Listed here are 7 films that contain aluminium with their mean nearest-neighbour distance, work function and surface energy, each obtained from a PBEsol calculation in the unnamed plane-wave code.

```
crystal	crystal structure	film	mean nearest-neighbour distance (Å)	work function (eV)	surface energy (J/m²)
Al4CuAu(110)	Cmme	11.0 Å	2.52	4.48	1.044
AlGaNi4Re2(100)	C2/m	7.1 Å	2.41	4.79	2.546
Al2NiPt(100)	P2_1	4.7 Å	2.43	4.70	1.775
Al3Cu4(11-20)	R-3m	5.4 Å	2.47	4.30	1.371
Al3Ru2(001)	I4/mmm	21.4 Å	2.52	3.32	1.428
Sc4AlGaN6(010)	C2/m	4.6 Å	2.09	3.23	3.100
TiNbAlC(11-20)	P-6m2	6.1 Å	2.22	3.47	2.804
```

Where the mean nearest-neighbour distance is larger, the surface energy is usually lower. For Al3Ru2(001) and Al3Cu4(11-20), things go the other way: Al3Ru2(001) leads in mean nearest-neighbour distance with 2.52 Å against 2.47 Å, but its surface energy is higher, at 1.428 J/m² compared with 1.371 J/m². Among these crystals, Sc4AlGaN6(010) has the highest surface energy (3.100 J/m²) and Al4CuAu(110) the lowest (1.044 J/m²).